### Calculated Young's modulus, density, Poisson's ratio and bulk modulus of crystals of space group Fm-3m

The table below holds the Young's modulus, density, Poisson's ratio and bulk modulus of 18 crystals of space group Fm-3m, obtained from PBEsol calculations performed in VASP 6.6.1.

```
crystal     Young's modulus (GPa)  density (g/cm³)  Poisson's ratio  bulk modulus (GPa)
CsBa3                           7              3.5           0.3196                6.33
KNa3                            6              1.0           0.3474                6.52
Cs2PtCl6                       17              4.2           0.2583               11.69
Rb2SeCl6                       20              3.1           0.2647               13.84
CsRbCd2Br6                     34              4.7           0.3075               29.68
LiMg3                          46              1.6           0.2605               32.10
K2NaAlF6                       76              3.0           0.2486               50.26
K2CaMgF6                       84              2.9           0.2791               63.11
LaH3                           81              5.7           0.3417               85.71
LiAg7                          98              9.7           0.3398              102.17
Ba2MgTeO6                     198              6.5           0.2367              125.21
K2NbBiO6                      240              5.8           0.2291              147.57
BaCaZr2O6                     237              5.3           0.2600              164.83
Ba2ZrPdO6                     242              7.0           0.2590              167.33
Ba2HfTiO6                     273              7.4           0.2424              176.59
Ba2TiTaO6                     268              7.6           0.2520              179.84
K2TaVO6                       283              5.7           0.2582              195.16
TaFe3                         248             11.8           0.3284              241.27
```

A higher bulk modulus mostly goes with a higher density. Compared with LiAg7, K2TaVO6 has a higher bulk modulus, 195.16 GPa against 102.17 GPa, and nevertheless a lower density, 5.7 g/cm³ against 9.7 g/cm³. LiMg3 and CsBa3 break the trend as well: the bulk modulus of LiMg3 is higher (32.10 GPa against 6.33 GPa), while its density is lower (1.6 g/cm³ against 3.5 g/cm³). A mean density of 8.4 g/cm³ is found for the 3 crystals that contain tantalum, against 4.8 g/cm³ for all others. Among these crystals, the density of TaFe3 is highest, at 11.8 g/cm³. That of KNa3 is lowest, at 1.0 g/cm³.